## Computed values of band gap and net spin moment per atom across crystals of space group I-4m2

For 8 crystals of space group I-4m2, the band gap and net spin moment per atom were calculated with SCAN using VASP. The results are collected in the following table. All calculations were performed on structures that had been relaxed beforehand with PBE. Unlike the other columns, the mean atomic mass is derived from the formula alone and was not calculated.

```json
[
  {"crystal": "FeNiB2", "band gap (eV)": 0.00, "net moment per atom (μB)": 0.4, "mean atomic mass (u)": 34.04},
  {"crystal": "FeCoB2", "band gap (eV)": 0.00, "net moment per atom (μB)": 0.5, "mean atomic mass (u)": 34.10},
  {"crystal": "MnO", "band gap (eV)": 0.45, "net moment per atom (μB)": 0.0, "mean atomic mass (u)": 35.47},
  {"crystal": "MnS", "band gap (eV)": 2.01, "net moment per atom (μB)": 0.0, "mean atomic mass (u)": 43.50},
  {"crystal": "MnSe", "band gap (eV)": 2.16, "net moment per atom (μB)": 0.0, "mean atomic mass (u)": 66.95},
  {"crystal": "HfTiCoSi2", "band gap (eV)": 0.00, "net moment per atom (μB)": 0.3, "mean atomic mass (u)": 68.29},
  {"crystal": "HfVNiSi2", "band gap (eV)": 0.00, "net moment per atom (μB)": 0.5, "mean atomic mass (u)": 68.86},
  {"crystal": "MnTe", "band gap (eV)": 1.85, "net moment per atom (μB)": 0.0, "mean atomic mass (u)": 91.27}
]
```

There is a general tendency for the band gap to be smaller in crystals with a larger net spin moment per atom. Averaged over the 4 crystals that contain manganese, the band gap is 1.62 eV. For the others, the average is 0.00 eV. Descending one group of the periodic table gives the series MnO 0.45 eV, MnS 2.01 eV, MnSe 2.16 eV, MnTe 1.85 eV, along which the band gap does not vary monotonically.